We calculated the formation energy, lattice parameter a and density of 9 crystals of space group P-6m2 that contain arsenic with rev-vdW-DF2 in CP2K. The results are collected in the table.

| crystal | formation energy (eV/atom) | a (Å) | density (g/cm³) |
|---|---|---|---|
| Al2B2AsN3 | 1.201 | 3.2920 | 2.54 |
| B2AsN | 0.662 | 3.0474 | 3.43 |
| WMoAs2I2 | 0.272 | 3.4838 | 8.29 |
| WAsBr | 0.181 | 3.1614 | 9.27 |
| ReAsF | -0.114 | 2.8477 | 10.38 |
| VSbAs2F2 | -0.691 | 3.0706 | 5.81 |
| TaSbAs2F2 | -0.727 | 3.1220 | 7.49 |
| NbSbAs2F2 | -0.754 | 3.1312 | 6.11 |
| BaLiAs | -0.981 | 4.5275 | 4.47 |

Within this set, knowing the lattice parameter a of a crystal says little about its density. Along VSbAs2F2 3.0706 Å, NbSbAs2F2 3.1312 Å, TaSbAs2F2 3.1220 Å, where a single element moves down its group, the lattice parameter a goes up at some steps and down at others.

The mean lattice parameter a is 3.0429 Å for the 4 crystals that contain fluorine and 3.5024 Å for all others. Although the lattice parameter a of WAsBr (3.1614 Å) is close to that of NbSbAs2F2 (3.1312 Å), their density differs clearly: 9.27 g/cm³ against 6.11 g/cm³.